# Results for crystals of space group Pm: density of states near the Fermi level, volume per atom and density

The following table gives the density of states near the Fermi level, volume per atom and density of 7 crystals of space group Pm. Every value in it was calculated with PBEsol in VASP.

| crystal | DOS within 0.2 eV of the Fermi level (states/eV per atom) | volume per atom (Å³) | density (g/cm³) |
|---|---|---|---|
| PdIrSiGe | 0.200 | 14.98 | 11.1 |
| NiPd2IrSi4 | 0.231 | 13.80 | 8.7 |
| CuAg3Au2Sn2 | 0.272 | 17.57 | 12.0 |
| Co2PdIrSi4 | 0.280 | 12.86 | 8.5 |
| Ti3NbSi4 | 0.481 | 14.64 | 4.9 |
| Fe2PtRhB4 | 0.567 | 8.90 | 10.6 |
| TiCoNi2Si4 | 0.567 | 12.52 | 5.6 |

Where the volume per atom is larger, the density of states near the Fermi level is mostly lower. I would point to CuAg3Au2Sn2 and PdIrSiGe as a case that goes against this. Although CuAg3Au2Sn2 has the larger volume per atom (17.57 Å³, compared with 14.98 Å³), its density of states near the Fermi level (0.272 states/eV per atom) is higher than that of PdIrSiGe (0.200 states/eV per atom). I find the largest volume per atom for CuAg3Au2Sn2, at 17.57 Å³, and the smallest for Fe2PtRhB4, at 8.90 Å³. Calculations of this kind leave open whether each of these crystals can be made. A few exist only on paper.